Table of volume per atom and maximum zone-centre phonon frequency without LO shift for crystals of space group P4/mmm that contain nitrogen

The table below lists the volume per atom and maximum zone-centre phonon frequency without LO shift I have calculated so far for 11 crystals of space group P4/mmm that contain nitrogen, using PET-OMat-S in UPET. Mean atomic masses follow from the formulas alone. They are not output of the calculations.

| crystal | mean atomic mass (u) | volume per atom (Å³) | max. phonon at Γ, no LO shift (cm⁻¹) |
|---|---|---|---|
| SrCoNO2 | 39 | 11.66 | 464 |
| ZrNbN2 | 53 | 11.57 | 468 |
| HfGeN2 | 70 | 11.91 | 502 |
| YIn7N8 | 63 | 13.33 | 522 |
| NbMo3N4 | 55 | 10.42 | 536 |
| V2SiN | 36 | 11.85 | 541 |
| SrMnNO2 | 38 | 12.16 | 554 |
| Ti2CN | 30 | 9.88 | 609 |
| V2GaNiN | 49 | 11.74 | 671 |
| Sc3AlN4 | 27 | 10.90 | 742 |
| Y2Al5GaN8 | 31 | 10.59 | 798 |

As far as I can see, the mean atomic mass tends to run against the maximum zone-centre phonon frequency without LO shift: where the maximum zone-centre phonon frequency without LO shift is higher, the mean atomic mass is usually lower. The trend does not hold for YIn7N8 and SrCoNO2. Although the maximum zone-centre phonon frequency without LO shift of YIn7N8 is higher (522 cm⁻¹ compared with 464 cm⁻¹), its mean atomic mass of 63 u is higher than the 39 u of SrCoNO2. Of the crystals in the table, Y2Al5GaN8 has the highest maximum zone-centre phonon frequency without LO shift (798 cm⁻¹) and SrCoNO2 the lowest maximum zone-centre phonon frequency without LO shift (464 cm⁻¹). Although NbMo3N4 (536 cm⁻¹) and V2SiN (541 cm⁻¹) are nearly equal in maximum zone-centre phonon frequency without LO shift, they differ clearly in mean atomic mass, with 55 u and 36 u respectively.